We calculated the volume per atom and density of 7 crystals that contain barium with SevenNet-0 in SevenNet, and the table summarizes the results. The mean atomic mass in the table is not a result of the calculations. It follows directly from the formula.

| crystal | structure | volume per atom (Å³) | mean atomic mass (u) | density (g/cm³) |
|---|---|---|---|---|
| BaSrZrRuO6 | Pmmm | 14.056 | 51 | 6.1 |
| BaCaO2 | P-6m2 | 17.895 | 52 | 4.9 |
| BaPbO3 | R3m | 16.560 | 79 | 7.9 |
| BaCo2As2 | I4/mmm | 19.988 | 81 | 6.7 |
| BaPb3O4 | I4mm | 21.345 | 103 | 8.0 |
| BaGaSn4 | P3m1 | 29.731 | 114 | 6.3 |
| BaPd2Bi2 | P4/mmm | 28.829 | 154 | 8.8 |

Of all the crystals listed, BaGaSn4 has the largest volume per atom, at 29.731 Å³. The smallest value belongs to BaSrZrRuO6, at 14.056 Å³. The mean atomic mass and the volume per atom tend to go together in this table: a higher mean atomic mass usually comes with a larger volume per atom.

The trend does not hold for BaPbO3 and BaCaO2. The mean atomic mass is 79 u for BaPbO3 and 52 u for BaCaO2, while the volume per atom is 16.560 Å³ and 17.895 Å³ respectively, so the volume per atom of BaPbO3 is smaller. The mean volume per atom is 17.464 Å³ for the 4 crystals that contain oxygen and 26.183 Å³ for all others.